Computed electron affinity, ionisation energy and band gap of films that contain gallium

We calculated the electron affinity, ionisation energy and band gap of 21 films that contain gallium with PBE+D3. The runs were done in GPAW. The table below collects the results. The geometries come from an earlier relaxation with PBE.

```
crystal            crystal structure                     film  electron affinity (eV)  ionisation energy (eV)  band gap (eV)
Ga2O3(100)                      C2/m                   12.1 Å                     5.0                     7.0           1.98
AlGaSbP(11-20)                   R3m                    6.2 Å                     4.9                     5.1           0.18
Ga3As2P(100)                    Imm2                    6.0 Å                     4.8                     5.2           0.40
Ga2InSbAs2(11-20)               P3m1                    6.4 Å                     4.5                     4.9           0.41
GaInAsN(11-20)                  P3m1                    7.4 Å                     4.4                     4.7           0.32
Ga2PN(11-20)                       –    8 Å, N at the surface                     4.3                     5.1           0.84
GaP(110)                 zinc blende                    9.7 Å                     4.3                     5.4           1.06
Ga4In2AsP4N(100)                   –    8 Å, N at the surface                     4.2                     5.2           0.97
Ga2Te3(010)                       Cc                    6.4 Å                     4.1                     4.7           0.56
Ga5Sb2As3(110)                     –  10 Å, Sb at the surface                     4.1                     4.5           0.38
GaAs(110)                          –  10 Å, As at the surface                     4.1                     5.0           0.88
GaInAs2(11-20)                  P3m1                    8.4 Å                     4.0                     5.1           1.13
GaSb(110)                zinc blende                    4.4 Å                     3.9                     4.8           0.94
GaInAsP(11-20)                  P3m1                    8.3 Å                     3.9                     5.3           1.39
Ga2InAsP2(100)                     –   8 Å, As at the surface                     3.9                     5.1           1.27
Ga4In2SbAsP4(100)                  –   8 Å, Sb at the surface                     3.8                     5.0           1.16
Ga2AsP(11-20)                      –   8 Å, As at the surface                     3.6                     5.2           1.66
AlGaSbAs(11-20)                 P3m1                    4.2 Å                     3.5                     5.2           1.65
Ga2SbP(11-20)                      –   8 Å, Sb at the surface                     3.5                     4.8           1.33
AlGaO3(0001)                     R-3                    4.5 Å                     3.2                     6.0           2.71
Al5GaN6(10-10)                  P31m                   14.1 Å                     2.9                     5.9           2.92
```

We observe an inverse trend between the band gap and the electron affinity. Exceptions may occur. Ga2O3(100) and GaSb(110) run against this trend. Ga2O3(100) has the larger band gap (1.98 eV against 0.94 eV). Yet its electron affinity is larger (5.0 eV against 3.9 eV). Averaged over the 4 crystals that contain aluminium, the band gap is 1.86 eV. The other crystals give a mean of 0.98 eV.